Computed volume per atom, net spin moment per atom, maximum zone-centre phonon frequency without LO shift and formation energy of crystals of space group Cmmm

The values in the table were obtained from PBE calculations in VASP 6.6.1 and cover the volume per atom, net spin moment per atom, maximum zone-centre phonon frequency without LO shift and formation energy of 7 crystals of space group Cmmm.

```
crystal	volume per atom (Å³)	net moment per atom (μB)	max. phonon at Γ, no LO shift (cm⁻¹)	formation energy (eV/atom)
MnNiH4	6.9	0.6	1514	0.0789
FeCo2Ni	11.1	1.6	283	0.0082
Fe5Ni	11.6	2.3	298	0.0120
LiFeF4	11.4	0.8	514	-2.4152
MnNiF4	12.4	0.5	423	-2.0593
PtIrO4	11.1	0.0	721	-0.6198
Co3Rh	11.9	1.4	243	0.0548
```

Across the table, the maximum zone-centre phonon frequency without LO shift was generally lower for crystals whose net spin moment per atom was larger. Comparing Fe5Ni with Co3Rh went against the tendency: the net spin moment per atom of Fe5Ni was larger (2.3 μB against 1.4 μB), yet its maximum zone-centre phonon frequency without LO shift was higher (298 cm⁻¹ against 243 cm⁻¹). Of the crystals in the table, MnNiH4 had the highest maximum zone-centre phonon frequency without LO shift, at 1514 cm⁻¹, and Co3Rh the lowest maximum zone-centre phonon frequency without LO shift, at 243 cm⁻¹.